Computed band gap and lattice parameter a for crystals of space group P3m1 that contain phosphorus

All values below are calculated results, not measurements: band gap and lattice parameter a of 10 crystals of space group P3m1 that contain phosphorus, obtained with LAK using VASP 6.6.1.

<table>
<tr><th>crystal</th><th>band gap (eV)</th><th>a (Å)</th></tr>
<tr><td>Ga3SbPN</td><td>0.000</td><td>3.8532</td></tr>
<tr><td>Al2InP3</td><td>2.015</td><td>3.9960</td></tr>
<tr><td>GaB2PN2</td><td>1.502</td><td>3.0442</td></tr>
<tr><td>AlB2PN2</td><td>0.783</td><td>3.0027</td></tr>
<tr><td>Al2InAsP2</td><td>1.453</td><td>4.0438</td></tr>
<tr><td>InB2PN2</td><td>0.757</td><td>3.1774</td></tr>
<tr><td>In2BAsP2</td><td>0.000</td><td>3.9868</td></tr>
<tr><td>GaBPN</td><td>1.026</td><td>3.2194</td></tr>
<tr><td>GaInP2</td><td>1.282</td><td>4.0557</td></tr>
<tr><td>Al2GaP3</td><td>2.327</td><td>3.8938</td></tr>
</table>

There is no discernible trend of lattice parameter a with band gap among these entries.